For 7 crystals of two elements, the volume per atom, density, Debye temperature and Poisson's ratio were computed with AM05 in SIESTA 5.4.2. The table shows them.

```
crystal             volume per atom (Å³)  density (g/cm³)  elastic Debye temperature (K)  Poisson's ratio
CdS (wurtzite)                     25.33            4.735                          215.0             0.36
Ag3Au (Cu3Au type)                 16.94           12.754                          220.7             0.36
SrHg (CsCl type)                   29.00            8.251                          173.6             0.30
SnSb (rock salt)                   28.64            6.972                          223.5             0.29
KI (rock salt)                     45.31            3.042                          127.3             0.27
KCl (rock salt)                    32.21            1.922                          229.2             0.26
SrMg (CsCl type)                   35.25            2.636                          225.1             0.24
```

On the whole, the Poisson's ratio is lower where the volume per atom is larger. Compare SrHg with SnSb: volume per atom 29.00 Å³ against 28.64 Å³, Poisson's ratio 0.30 against 0.29. The volume per atom of SrHg is larger, and still its Poisson's ratio is higher. The 3 crystals that have the rock-salt structure have a mean Poisson's ratio of 0.27. For the others the mean is 0.32.